**Data brief: lattice parameter c and mean nearest-neighbour distance of crystals of space group Cm that contain nitrogen**

The table lists the lattice parameter c and mean nearest-neighbour distance of 6 crystals of space group Cm that contain nitrogen, calculated with vdW-DF in SIESTA 5.4.2. Unlike the other columns, the mean atomic mass comes from the formula alone.

```
crystal,c (Å),mean nearest-neighbour distance (Å),mean atomic mass (u)
YSc3AlN5,7.936,2.198,32
Sc3AlInN5,7.871,2.196,35
Sc3AlGaN5,7.704,2.165,30
ZrTa2CN2,5.476,2.135,82
Ta2NbCN2,5.351,2.111,82
TiTa2CN2,5.334,2.106,75
```

Of all the entries, YSc3AlN5 has the largest lattice parameter c, at 7.936 Å. The smallest lattice parameter c, 5.334 Å, is found for TiTa2CN2. Sorted by mean nearest-neighbour distance, the crystals fall in exactly the same order as sorted by lattice parameter c, without exception. The 3 crystals that contain tantalum have a mean lattice parameter c of 5.387 Å, against 7.837 Å for the others. Whether each of these crystals can actually be made is not settled by such calculations. Some are known only on paper.